Refractive index at 589 nm and mean nearest-neighbour distance for crystals of space group I4/mmm

For 7 crystals of space group I4/mmm we calculated the refractive index at 589 nm and mean nearest-neighbour distance with PBEsol in GPAW 26.7.0. The values are set out in the following table.

```
crystal    refractive index at 589 nm  mean nearest-neighbour distance (Å)
Ge3Te2Se                        3.281                               2.8381
VAg8                            1.520                               2.8458
PdPb3O4                         3.773                               2.2355
Ba2PdPbO4                       3.497                               2.2746
BaPdPb2O4                       3.593                               2.2528
VPt8                            2.432                               2.6957
Ba3PdO4                         2.705                               2.2939
```

The data suggest that the mean nearest-neighbour distance is generally smaller for crystals with a higher refractive index at 589 nm. This does not hold for every pair. Ge3Te2Se has the higher refractive index at 589 nm (3.281 against 2.432 for VPt8), yet its mean nearest-neighbour distance is larger: 2.8381 Å against 2.6957 Å. The 3 crystals that contain lead have a mean refractive index at 589 nm of 3.621, against 2.485 for the remainder. At the top of the range for refractive index at 589 nm is PdPb3O4, with 3.773. At the bottom is VAg8, with 1.520.